I calculated the maximum atomic spin moment and defect formation energy of 8 point defects in crystals that contain indium with PBEsol in VASP 6.6.1, and the table below lists the results.

```
crystal	crystal structure	defect	max. spin moment of an atom (μB)	defect formation energy (eV)
Cr4InAgSe8	F-43m	Ag-on-Cr antisite, cell of 28 atoms	2.9	1.73
ScInO3	R-3	Sc vacancy, cell of 39 atoms	0.4	13.75
TaInO4	P2/c	In-on-Ta antisite, cell of 24 atoms	0.3	9.24
Al3InO6	R3	Al vacancy (site 3 of 3), cell of 39 atoms	0.3	12.02
AlInO3	P6_3/mmc	In vacancy, cell of 29 atoms	0.3	8.78
ZnIn2Te4	I-4	In vacancy (site 2 of 2), cell of 34 atoms	0.2	2.25
Sc3Zn2InO8	Cm	Sc vacancy (site 1 of 3), cell of 27 atoms	0.2	12.05
AlGa4InAs6	P3m1	Al-on-As antisite (site 3 of 6), cell of 36 atoms	0.0	2.30
```

There is no clear trend linking the defect formation energy to the maximum atomic spin moment across these rows. The Ag-on-Cr antisite in Cr4InAgSe8 has the largest maximum atomic spin moment in the table (2.9 μB), and the Al-on-As antisite in AlGa4InAs6 has the smallest maximum atomic spin moment (0.0 μB).

The defects here are neutral. Their energies refer to exchanging atoms with the pure elements.